### Density of states near the Fermi level, outward shift of the neighbours and maximum shift of a host atom of boron vacancies in crystals that contain boron

Each row is one of 15 boron vacancies in crystals that contain boron. The columns give the density of states near the Fermi level, outward shift of the neighbours and maximum shift of a host atom. These are calculated values, obtained with PBEsol in GPAW 26.7.0.

| crystal | crystal structure | defect | DOS within 0.4 eV of the Fermi level (states/eV per atom) | mean outward shift of neighbours (Å) | max. shift of a host atom (Å) |
|---|---|---|---|---|---|
| TaVBe2B2 | P-6m2 | B vacancy, cell of 23 atoms | 0.32 | -0.09 | 0.10 |
| WMoB4 | P-3m1 | B vacancy (site 4 of 4), cell of 47 atoms | 0.29 | -0.08 | 0.08 |
| CrB2 | P6/mmm | B vacancy, cell of 23 atoms | 0.61 | -0.06 | 0.06 |
| MnB2 | P6/mmm | B vacancy, cell of 23 atoms | 0.34 | -0.06 | 0.06 |
| CeB6 | Pm-3m | B vacancy, cell of 27 atoms | 0.73 | -0.06 | 0.09 |
| NaPt3B | P6/mmm | B vacancy, cell of 29 atoms | 0.35 | -0.05 | 0.11 |
| W2B | I4/mcm | B vacancy, cell of 23 atoms | 0.54 | -0.03 | 0.05 |
| TaMo2B6 | P6/mmm | B vacancy (site 2 of 2), cell of 35 atoms | 0.41 | -0.02 | 0.08 |
| RhB | NiAs type | B vacancy, cell of 31 atoms | 0.21 | -0.02 | 0.16 |
| LaPbB12 | P4/mmm | B vacancy (site 2 of 3), cell of 27 atoms | 0.15 | 0.01 | 0.33 |
| BaIr2B2 | I4/mmm | B vacancy, cell of 24 atoms | 0.39 | 0.02 | 0.06 |
| YB2C2 | P4/mbm | B vacancy, cell of 39 atoms | 0.15 | 0.09 | 0.21 |
| MgAlB4 | Immm | B vacancy, cell of 23 atoms | 0.16 | 0.12 | 0.16 |
| YSc3B8 | P6/mmm | B vacancy (site 2 of 2), cell of 23 atoms | 0.33 | 0.24 | 0.29 |
| LiBTeS | Pmm2 | B vacancy, cell of 31 atoms | 0.14 | 0.26 | 0.28 |

Crystals with a larger maximum shift of a host atom mostly have a lower density of states near the Fermi level. There are exceptions. The B vacancy in CeB6 is an exception. Its maximum shift of a host atom is larger than that of the B vacancy in MnB2 (0.09 Å against 0.06 Å). Yet its density of states near the Fermi level is higher: 0.73 states/eV per atom against 0.34 states/eV per atom. Among these crystals, the density of states near the Fermi level of the B vacancy in CeB6 is highest, at 0.73 states/eV per atom. The density of states near the Fermi level of the B vacancy in LiBTeS is lowest, at 0.14 states/eV per atom.